Using SIESTA 5.4.2 with PBE+D3, we calculated the band gap, electron affinity and ionisation energy of 8 films that contain oxygen. The table summarizes the values. The calculations were performed on crystal structures previously relaxed with PBEsol.

| crystal | crystal structure | film | band gap (eV) | electron affinity (eV) | ionisation energy (eV) |
|---|---|---|---|---|---|
| LuPO4(110) | I4_1/amd | 9.6 Å | 4.716 | 2.6 | 7.323 |
| SbPO4(010) | P2_1/m | 7.3 Å | 3.857 | 3.0 | 6.860 |
| LaAlO3(11-20) | R-3c | 10.7 Å | 3.745 | 2.4 | 6.166 |
| MgSiO3(001) | C2/c | 7.4 Å | 3.075 | 2.7 | 5.742 |
| ZnSnO3(0001) | R-3 | 4.7 Å | 2.778 | 3.8 | 6.555 |
| Mg4CdO5(010) | Immm | 4.4 Å | 2.319 | 2.6 | 4.912 |
| NaAgO(110) | I4/mmm | 6.6 Å | 1.639 | 2.2 | 3.810 |
| ZnHgO2(11-20) | P3m1 | 8.3 Å | 1.054 | 4.8 | 5.888 |

At the upper end of the ionisation energy values is LuPO4(110), with 7.323 eV. At the lower end is NaAgO(110), with 3.810 eV. In most cases, a higher ionisation energy goes together with a larger band gap. Compare ZnHgO2(11-20) and Mg4CdO5(010): the ionisation energy is higher for ZnHgO2(11-20) (5.888 eV as opposed to 4.912 eV), yet the band gap of ZnHgO2(11-20) is smaller, at 1.054 eV against 2.319 eV.